### Calculated mean nearest-neighbour distance and density for crystals of space group C2/m

This table contains calculated values of mean nearest-neighbour distance and density for 11 crystals of space group C2/m. The calculations used optB86b-vdW and were carried out in VASP. The column for mean atomic mass is derived from the composition alone.

| crystal | mean nearest-neighbour distance (Å) | mean atomic mass (u) | density (g/cm³) |
|---|---|---|---|
| ReGe2 | 2.561 | 110.5 | 11.2 |
| Pd4SiGe | 2.463 | 87.7 | 9.1 |
| Sr2LaTaAs4 | 2.824 | 99.3 | 6.3 |
| Al5Cu | 2.761 | 33.1 | 3.5 |
| Sb4Te3S3 | 2.788 | 96.6 | 5.5 |
| Se | 2.685 | 79.0 | 5.8 |
| Al5Ag | 2.839 | 40.5 | 4.0 |
| GeSn | 2.779 | 95.7 | 6.8 |
| Mg2Ge3 | 2.894 | 53.3 | 4.5 |
| InSe | 2.699 | 96.9 | 6.1 |
| Si | 2.345 | 28.1 | 2.2 |

On the whole, mean atomic mass follows density. Entries with a higher density mostly show a higher mean atomic mass. The tendency does not hold for Pd4SiGe compared with InSe. Although the density of Pd4SiGe is higher (9.1 g/cm³ against 6.1 g/cm³), its mean atomic mass, 87.7 u, is lower than the 96.9 u of InSe. InSe has the heavier atoms, yet the lower density. This follows from its volume per atom of 26.431 Å³, compared with 15.943 Å³ for Pd4SiGe: the gain in volume exceeds the gain in mass. Mean density: 7.9 g/cm³ for the 4 crystals that contain germanium, 4.8 g/cm³ for the remaining crystals.